The table lists maximum atomic spin moment and degree of spin polarisation near the Fermi level for 7 crystals of space group Pm, calculated with PBE in CP2K. The mean atomic mass is not a calculated result. It follows from the formula.

```json
[
  {"crystal": "Hf2Ta3MnSb2", "max. spin moment of an atom (μB)": 2.5, "degree of spin polarisation (%)": 14.6, "mean atomic mass (u)": 149.79},
  {"crystal": "HfV3Si3Ge", "max. spin moment of an atom (μB)": 1.0, "degree of spin polarisation (%)": 15.7, "mean atomic mass (u)": 61.03},
  {"crystal": "TaVS5", "max. spin moment of an atom (μB)": 0.7, "degree of spin polarisation (%)": 41.3, "mean atomic mass (u)": 56.03},
  {"crystal": "CoNiRu2Si4", "max. spin moment of an atom (μB)": 0.4, "degree of spin polarisation (%)": 12.3, "mean atomic mass (u)": 54.01},
  {"crystal": "Fe3NiB4", "max. spin moment of an atom (μB)": 1.2, "degree of spin polarisation (%)": 49.3, "mean atomic mass (u)": 33.68},
  {"crystal": "NaLiMn2S4", "max. spin moment of an atom (μB)": 4.2, "degree of spin polarisation (%)": 100.0, "mean atomic mass (u)": 33.51},
  {"crystal": "TiAl3N4", "max. spin moment of an atom (μB)": 1.0, "degree of spin polarisation (%)": 96.1, "mean atomic mass (u)": 23.11}
]
```

The highest degree of spin polarisation near the Fermi level belongs to NaLiMn2S4 (100.0 %), the lowest to CoNiRu2Si4 (12.3 %). A higher mean atomic mass mostly comes with a lower degree of spin polarisation near the Fermi level. Compare HfV3Si3Ge with CoNiRu2Si4: the mean atomic mass of HfV3Si3Ge is higher at 61.03 u (against 54.01 u), but its degree of spin polarisation near the Fermi level of 15.7 % is higher than the 12.3 % of CoNiRu2Si4. The crystals Fe3NiB4 and NaLiMn2S4 have nearly the same mean atomic mass, 33.68 u and 33.51 u, but clearly different degrees of spin polarisation near the Fermi level, 49.3 % and 100.0 %.